In the table, 9 films with (11-20) faces are listed together with their mean nearest-neighbour distance and surface energy, obtained from PET-MAD-S 1.6 calculations performed in UPET 0.3.1.

```
crystal	crystal structure	film	mean nearest-neighbour distance (Å)	surface energy (J/m²)
Al2GaIn2As5(11-20)	R3m	4.1 Å	2.457	0.547
Zn2TeS(11-20)	R3m	8.1 Å	2.369	0.289
Mo2N(11-20)	R-3m	5.8 Å	2.006	3.030
HgSe(11-20)	wurtzite	4.3 Å	2.564	0.167
ZrZnN2(11-20)	P3m1	8.2 Å	1.965	1.647
GaAlP2(11-20)	P3m1	7.8 Å	2.321	0.855
Zn3Cd2SeS4(11-20)	R3m	7.9 Å	2.354	0.424
Cd2AsCl(11-20)	R3m	6.6 Å	2.547	0.260
TiWN(11-20)	P3m1	6.0 Å	2.012	2.919
```

The lowest surface energy was calculated for HgSe(11-20), 0.167 J/m², whereas Mo2N(11-20) reaches the highest surface energy in the set, 3.030 J/m². In general, the mean nearest-neighbour distance is smaller where the surface energy is higher. This does not hold for Al2GaIn2As5(11-20) compared with Zn2TeS(11-20). With a higher surface energy, 0.547 J/m² versus 0.289 J/m², Al2GaIn2As5(11-20) nonetheless has a larger mean nearest-neighbour distance, 2.457 Å versus 2.369 Å. The 3 crystals that contain nitrogen have a mean surface energy of 2.532 J/m², against 0.424 J/m² for the rest.